This table gives bulk modulus, c-axis Drude plasma energy, longitudinal speed of sound and shear modulus for 10 crystals of space group P4/mmm. They were computed in VASP at the PBE level.

| crystal | bulk modulus (GPa) | c-axis Drude plasma energy (eV) | longitudinal speed of sound (km/s) | shear modulus (GPa) |
|---|---|---|---|---|
| ZnPd | 140.8 | 8.7 | 4.6 | 50.6 |
| CoAu | 158.2 | 6.4 | 4.0 | 52.8 |
| TiAl | 113.6 | 4.4 | 7.3 | 69.8 |
| TaNbRu2 | 235.3 | 5.4 | 5.3 | 83.7 |
| Al3RhIr2 | 218.7 | 4.3 | 5.6 | 107.7 |
| NbAlRu2 | 221.5 | 2.5 | 6.4 | 108.2 |
| PdIr | 254.7 | 7.3 | 4.9 | 114.6 |
| TiNbB2 | 204.7 | 6.1 | 8.1 | 124.0 |
| PtIr | 297.8 | 8.7 | 4.7 | 125.1 |
| NiIr | 273.5 | 6.6 | 5.2 | 130.2 |

Across the table, the longitudinal speed of sound tends to be lower in crystals whose c-axis Drude plasma energy is higher. TiNbB2 and Al3RhIr2 go against this tendency. The c-axis Drude plasma energy of TiNbB2 is higher (6.1 eV against 4.3 eV), yet its longitudinal speed of sound is higher: 8.1 km/s against 5.6 km/s.